**Work function, mean nearest-neighbour distance and surface energy of films with (010) faces**

For 9 films with (010) faces, the table gives work function, mean nearest-neighbour distance and surface energy as calculated with PBEsol in GPAW 26.7.0.

```
crystal         crystal structure    film  work function (eV)  mean nearest-neighbour distance (Å)  surface energy (J/m²)
PdSe2(010)                   Pa-3   6.3 Å               5.036                               2.4639                    0.3
Rb2Pd3Se4(010)               Fddd   8.3 Å               4.414                               2.6398                    0.8
PdGe(010)                    Pnma   5.4 Å               4.499                               2.4555                    1.3
Pt2SiGe(010)               P2_1/m   7.3 Å               4.804                               2.4011                    1.5
Pd5PtGe3(010)                Amm2  17.3 Å               4.773                               2.4901                    1.5
NiCu5(010)                   C2/m  11.3 Å               4.612                               2.4705                    1.9
TiTaAl6(010)                 C2/m   5.7 Å               4.442                               2.6875                    2.1
TiSi2(010)                   Fddd  10.2 Å               4.647                               2.5080                    2.2
FeCo(010)                    Cmmm  10.0 Å               5.064                               2.3955                    2.6
```

In most cases, the crystals with the larger mean nearest-neighbour distance have the smaller work function. Pd5PtGe3(010) and PdGe(010) run against this: Pd5PtGe3(010) has the larger mean nearest-neighbour distance (2.4901 Å against 2.4555 Å), yet its work function is larger (4.773 eV against 4.499 eV). FeCo(010) has the largest work function, 5.064 eV, and Rb2Pd3Se4(010) the smallest, 4.414 eV.